**Calculated maximum atomic spin moments for crystals that contain oxygen**

The table lists the maximum atomic spin moments of 15 crystals that contain oxygen, calculated with PBE in VASP 6.6.1. The column for mean atomic mass follows from the formula of each crystal and does not depend on the calculations.

| crystal | mean atomic mass (u) | max. spin moment of an atom (μB) |
|---|---|---|
| Mg3ZnCoO5 (Imm2) | 27.72 | 2.6 |
| LiFeAs2O7 (C2) | 29.51 | 4.0 |
| TiVMn2O6 (R3) | 30.47 | 4.2 |
| CrFeO3 (R3c) | 31.17 | 3.6 |
| Ca2FeSbO6 (P2_1/m) | 35.38 | 3.8 |
| Y2MnAlO6 (R-3) | 35.57 | 3.6 |
| Y3TiO6 (R3) | 41.06 | 0.8 |
| GaCuO2 (Cmmm) | 41.32 | 0.0 |
| Sr2ZrVO6 (P4/mmm) | 41.34 | 0.9 |
| CoNi2WO6 (R3) | 45.62 | 2.4 |
| NaLaRu2O6 (Fm-3m) | 46.00 | 1.1 |
| Sr2ZrRuO6 (Pmm2) | 46.35 | 1.5 |
| TaVO4 (I4_1md) | 49.31 | 1.8 |
| TiVW2O8 (Immm) | 49.54 | 1.7 |
| Ba2Ti2Co2As4O (I4/mmm) | 73.09 | 0.5 |

The largest maximum atomic spin moment belongs to TiVMn2O6, at 4.2 μB, while GaCuO2 has the smallest, at 0.0 μB. As a tendency, the mean atomic mass decreases as the maximum atomic spin moment increases, so crystals with a larger maximum atomic spin moment mostly show a lower mean atomic mass. TiVW2O8 and GaCuO2 break the pattern. The maximum atomic spin moment is 1.7 μB for TiVW2O8 and 0.0 μB for GaCuO2, yet the mean atomic mass of TiVW2O8, 49.54 u, is higher than the 41.32 u of GaCuO2. The 3 crystals that contain iron have a mean maximum atomic spin moment of 3.8 μB, while the others have one of 1.8 μB.